## Mean nearest-neighbour distance, electron affinity and ionisation energy of films with (010) faces that contain nitrogen

The table lists the mean nearest-neighbour distance, electron affinity and ionisation energy of 12 films with (010) faces that contain nitrogen, all calculated with r2SCAN in the unnamed code.

```
crystal           crystal structure                    film  mean nearest-neighbour distance (Å)  electron affinity (eV)  ionisation energy (eV)
YScInN3(010)                      –   7 Å, Y at the surface                                2.283                     2.4                    3.99
Y2Sc3In5N10(010)                  –   8 Å, Y at the surface                                2.215                     3.5                    3.64
ScInN2(010)                       –  8 Å, Sc at the surface                                2.171                     4.1                    4.25
Y2Sc3AlN6(010)                 C2/m                   4.9 Å                                2.155                     2.7                    2.85
GaInN2(010)                    R-3m                   9.5 Å                                2.023                     4.8                    4.83
Al2In2PN3(010)                   Cm                   5.3 Å                                1.963                     4.3                    5.40
AlGa3P2N2(010)                   Cm                   3.5 Å                                1.947                     3.2                    6.00
Al2GaIn3N6(010)                  Cm                  10.0 Å                                1.923                     4.2                    5.28
CdSiN2(010)                  Pna2_1                  10.0 Å                                1.835                     3.9                    5.74
SiGeSnN4(010)                P2_1/m                   6.3 Å                                1.755                     5.1                    6.12
Mg2ZnSi3N6(010)                  Cm                   4.6 Å                                1.751                     3.7                    5.18
Si2N2O(010)                  Cmc2_1                   5.5 Å                                1.626                     3.4                    6.56
```

On the whole, the ionisation energy is lower where the mean nearest-neighbour distance is larger. A departure from this is found for AlGa3P2N2(010) and Mg2ZnSi3N6(010). Although the mean nearest-neighbour distance of AlGa3P2N2(010) is larger (1.947 Å versus 1.751 Å), its ionisation energy is higher (6.00 eV versus 5.18 eV).